Overview of density, mean nearest-neighbour distance and formation energy in crystals that contain aluminium

The table lists the density, mean nearest-neighbour distance and formation energy of 8 crystals that contain aluminium, calculated with MACE-MPA-0+D3(BJ) in MACE 0.3.16.

| crystal | structure | density (g/cm³) | mean nearest-neighbour distance (Å) | formation energy (eV/atom) |
|---|---|---|---|---|
| LaY2AlO6 | Cm | 5.333 | 2.08 | -3.4524 |
| Sc2AlInO6 | P-6m2 | 4.596 | 2.00 | -3.0286 |
| AlGaP2O8 | C2 | 2.776 | 1.58 | -2.5743 |
| Zn2AlGaIn2O8 | C2/m | 6.012 | 2.00 | -2.0206 |
| YAl3N4 | I4/mmm | 4.578 | 2.03 | -1.1994 |
| AlGaCu2S4 | I-4 | 3.997 | 2.27 | -0.7714 |
| Al3As2P | P3m1 | 3.320 | 2.41 | -0.4676 |
| AlGa3In2As6 | Cm | 5.116 | 2.48 | -0.2758 |

Ranked by mean nearest-neighbour distance, the crystals largely follow the same ranking in formation energy, but the match is not exact. One exception is LaY2AlO6 compared with Zn2AlGaIn2O8. Its mean nearest-neighbour distance of 2.08 Å exceeds the 2.00 Å of Zn2AlGaIn2O8, while its formation energy of -3.4524 eV/atom is lower than the -2.0206 eV/atom of Zn2AlGaIn2O8.